The elastic constant C44, lattice parameter a and bulk modulus of crystals with the cubic perovskite structure that contain oxygen

We calculated the elastic constant C44, lattice parameter a and bulk modulus of 14 crystals with the cubic perovskite structure that contain oxygen. The calculations used MACE-MPA-0 and were run in MACE 0.3.16.

| crystal | C44 (GPa) | a (Å) | bulk modulus (GPa) |
|---|---|---|---|
| BaPbO3 | 46.4 | 4.3514 | 97.0 |
| PaBaO3 | 43.2 | 4.4818 | 103.6 |
| ScAgO3 | 12.6 | 4.0064 | 139.7 |
| SrSnO3 | 76.8 | 4.1091 | 139.7 |
| TiGeO3 | 46.9 | 3.8898 | 157.1 |
| ZrCdO3 | 25.3 | 4.1540 | 158.4 |
| ZrSnO3 | 41.4 | 4.1876 | 158.8 |
| SrGeO3 | 148.1 | 3.8538 | 163.7 |
| MgSnO3 | 65.6 | 4.0221 | 163.9 |
| GdGaO3 | 83.3 | 3.8562 | 185.4 |
| TiSnO3 | 75.2 | 3.9435 | 186.5 |
| AlBiO3 | 124.7 | 3.8066 | 194.8 |
| LaAlO3 | 143.6 | 3.8146 | 200.4 |
| SrSiO3 | 224.6 | 3.6924 | 201.2 |

The highest bulk modulus belongs to SrSiO3, at 201.2 GPa. The lowest belongs to BaPbO3, at 97.0 GPa. As a tendency, the bulk modulus is lower in crystals whose lattice parameter a is larger. An exception to the trend: ZrSnO3 has a larger lattice parameter a than ScAgO3 (4.1876 Å against 4.0064 Å), but a higher bulk modulus (158.8 GPa against 139.7 GPa). Only one element differs along SrSiO3 201.2 GPa, SrGeO3 163.7 GPa, SrSnO3 139.7 GPa, each time one row further down the group. Each step lowers the bulk modulus.